### Change in volume per atom and distance to the site's neighbours of magnesium-doped crystals: calculated values

Below are 10 magnesium-doped crystals. Their change in volume per atom and distance to the site's neighbours were computed at the LDA level with VASP.

| crystal | crystal structure | defect | change in volume (%) | mean distance to neighbours (Å) |
|---|---|---|---|---|
| Al4GaCuO8 | F-43m | Mg-doped, cell of 28 atoms | 0.792 | 2.018 |
| Zn4Si3GeN8 | P-4 | Mg-doped, cell of 32 atoms | 0.481 | 2.029 |
| ScIn3O6 | R3 | Mg-doped, cell of 40 atoms | -0.470 | 2.105 |
| Sc7AlN8 | Cmmm | Mg-doped, cell of 32 atoms | -0.243 | 2.264 |
| Al2CdS4 | I-4 | Mg-doped, cell of 35 atoms | 0.170 | 2.411 |
| LiZnP | half-Heusler | Mg-doped, cell of 48 atoms | 1.201 | 2.474 |
| LiAlPI | R3m | Mg-doped, cell of 28 atoms | 2.842 | 2.484 |
| ZnCdSe2 | R3m | Mg-doped, cell of 28 atoms | 1.129 | 2.566 |
| Al5AgWMo | P4/mmm | Mg-doped, cell of 32 atoms | -0.249 | 2.736 |
| Ag | fcc | Mg-doped, cell of 27 atoms | 0.283 | 2.831 |

Does the change in volume per atom follow the distance to the site's neighbours? For these crystals, no clear pattern emerges. The largest distance to the site's neighbours in the table belongs to Mg-doped Ag, at 2.831 Å. The smallest belongs to Mg-doped Al4GaCuO8, at 2.018 Å.